The following table contains calculated transverse speed of sound and volume per atom for 10 crystals that contain zinc. The calculations were done with rigid-ion Morse in LAMMPS.

| crystal | transverse speed of sound (km/s) | volume per atom (Å³) |
|---|---|---|
| Mg4Zn3O7 (R-3m) | 4.529 | 9.3 |
| MgZnGe4O10 (Amm2) | 4.107 | 10.7 |
| ZrZnO3 (R3c) | 4.097 | 11.5 |
| Ti2ZnNiO6 (R3) | 3.938 | 10.4 |
| Zn2GeSnO6 (C2/m) | 3.617 | 11.5 |
| MgZnSiO4 (Cm) | 2.812 | 11.2 |
| Mg3Zn4O7 (Imm2) | 2.775 | 11.9 |
| MgZn2O3 (P3m1) | 2.715 | 11.8 |
| MgZn4O5 (P6_3mc) | 2.681 | 11.7 |
| MgZn6O7 (Imm2) | 2.622 | 11.7 |

There is a general tendency for the transverse speed of sound to be lower when the volume per atom is larger. This does not hold for Mg3Zn4O7 and MgZn6O7. Although the volume per atom of Mg3Zn4O7 is larger (11.9 Å³ compared with 11.7 Å³), its transverse speed of sound of 2.775 km/s is higher than the 2.622 km/s of MgZn6O7. The mean transverse speed of sound is 3.177 km/s among the 7 crystals that contain magnesium and 3.884 km/s among the others. The lowest transverse speed of sound in this set is that of MgZn6O7 (2.622 km/s), and the highest is that of Mg4Zn3O7 (4.529 km/s).